We collect here the change in volume per atom and distance to the site's neighbours of 10 gallium-doped crystals that contain selenium. r2SCAN calculations in the unnamed plane-wave code provide every value.

| crystal | crystal structure | defect | change in volume (%) | mean distance to neighbours (Å) |
|---|---|---|---|---|
| Pb3Se2S | Immm | Ga-doped, cell of 30 atoms | -2.0 | 3.01 |
| CdCuAgSiSe4 | I-4 | Ga-doped, cell of 32 atoms | -0.3 | 2.63 |
| ThGeSe | I4/mmm | Ga-doped, cell of 30 atoms | 0.1 | 2.98 |
| MnSe | rock salt | Ga-doped, cell of 28 atoms | 0.2 | 2.74 |
| Zn3Cd3TeSe5 | P3m1 | Ga-doped, cell of 48 atoms | 0.8 | 2.58 |
| ZnCd3Te2Se2 | P3m1 | Ga-doped, cell of 32 atoms | 1.0 | 2.68 |
| ZnCdSeS | P3m1 | Ga-doped, cell of 36 atoms | 1.2 | 2.54 |
| Rh3Se8 | R-3 | Ga-doped, cell of 33 atoms | 1.2 | 2.61 |
| Cu2ZnSnSe4 | I-42m | Ga-doped, cell of 40 atoms | 2.0 | 2.45 |
| InCuSe2 | I-42d | Ga-doped, cell of 32 atoms | 2.8 | 2.51 |

The change in volume per atom ranges from -2.0 % for Ga-doped Pb3Se2S to 2.8 % for Ga-doped InCuSe2. The table shows a tendency for the change in volume per atom to decrease as the distance to the site's neighbours increases.

One exception involves Ga-doped MnSe and Ga-doped CdCuAgSiSe4. Although Ga-doped MnSe has the larger distance to the site's neighbours, with 2.74 Å against 2.63 Å, its change in volume per atom of 0.2 % is larger than that of Ga-doped CdCuAgSiSe4, -0.3 %. Averaged over the 3 crystals that contain copper, the change in volume per atom comes to 1.5 %, compared with 0.4 % for the rest.